For 12 crystals of space group Pm-3m, the table gives the longitudinal speed of sound, Poisson's ratio and elastic constant C12 as calculated with r2SCAN+rVV10 in VASP 6.6.1.

| crystal | longitudinal speed of sound (km/s) | Poisson's ratio | C12 (GPa) |
|---|---|---|---|
| La3InO | 4.278 | 0.2590 | 42 |
| Y3InO | 5.100 | 0.2527 | 55 |
| Ca3BiN | 5.233 | 0.1619 | 27 |
| LaRh3B | 5.280 | 0.3326 | 116 |
| Fe4N | 5.735 | 0.4459 | 153 |
| HfRh3B | 5.781 | 0.3018 | 152 |
| Hf3NbO8 | 6.688 | 0.3131 | 135 |
| Ca3PN | 7.375 | 0.1690 | 20 |
| TiO | 7.558 | 0.4293 | 204 |
| NbO | 8.122 | 0.2466 | 108 |
| LaB6 | 8.806 | 0.1952 | 24 |
| YB6 | 8.909 | 0.2931 | 30 |

The elastic constant C12 ranges from 20 GPa for Ca3PN to 204 GPa for TiO. Where the Poisson's ratio is higher, the elastic constant C12 tends to be higher too. YB6 and NbO break the tendency. The Poisson's ratio is higher for YB6 (0.2931, against 0.2466), while the elastic constant C12 is lower for YB6 (30 GPa, against 108 GPa).